The table below lists the change in volume per atom and distance to the site's neighbours of 11 point defects in crystals that contain scandium, calculated with LDA in CP2K.

| crystal | crystal structure | defect | change in volume (%) | mean distance to neighbours (Å) |
|---|---|---|---|---|
| ScB2 | P6/mmm | N-doped, cell of 24 atoms | -2.121 | 1.7750 |
| Sc2O3 | R-3c | 25% Sn | 4.862 | 2.2417 |
| ScGaN2 | R-3m | 25% Ca | 2.929 | 2.2760 |
| YSc2Al2N5 | R3m | 20% C | 2.046 | 2.3421 |
| ScAlInAs3 | P3m1 | 16.7% C | -8.357 | 2.3770 |
| YScInN3 | C2/m | 16.7% Cd | 0.254 | 2.4551 |
| ScInGe2Te5 | P3m1 | 20% Sb | -1.041 | 2.6675 |
| ScNiSb | half-Heusler | 12.5% Ag | 2.524 | 2.7102 |
| Sc5GaN6 | P4/mmm | 16.7% Si | 17.141 | 2.8107 |
| Mg2Sc | P6_3/mmc | 25% Al | -5.310 | 3.0347 |
| ScGe2SbTe5 | P3m1 | 12.5% Tl | 1.129 | 3.0880 |

In this table, the distance to the site's neighbours and the change in volume per atom are not related in any clear way. YSc2Al2N5 with 20% C and ScAlInAs3 with 16.7% C are a useful pair here: almost the same distance to the site's neighbours (2.3421 Å versus 2.3770 Å), but a clearly different change in volume per atom (2.046 % versus -8.357 %).